The band gap, density and lattice parameter a of 8 crystals of space group P3 were calculated with PBE by means of the unnamed code. The values are reported in the table below.

| crystal | band gap (eV) | density (g/cm³) | a (Å) |
|---|---|---|---|
| K4TaSbO6 | 3.054 | 4.3 | 6.13 |
| K4NbSbO6 | 2.829 | 3.6 | 6.16 |
| Si3GeO8 | 4.548 | 2.4 | 5.12 |
| La3Ga2TlPb3 | 0.000 | 8.7 | 8.11 |
| Ta3Nb2VN6 | 0.000 | 10.7 | 5.19 |
| K4VSbO6 | 1.795 | 3.3 | 6.17 |
| Ti3Ir3SiGe2 | 0.000 | 10.8 | 6.39 |
| SiGe3O8 | 3.462 | 2.9 | 5.17 |

The values of the density extend from 2.4 g/cm³, obtained for Si3GeO8, up to 10.8 g/cm³, obtained for Ti3Ir3SiGe2. Crystals with a higher density tend to have a smaller band gap. An exception is provided by K4TaSbO6 and K4VSbO6. The density is higher for K4TaSbO6, at 4.3 g/cm³ compared with 3.3 g/cm³, yet the band gap of K4TaSbO6 is larger, at 3.054 eV compared with 1.795 eV.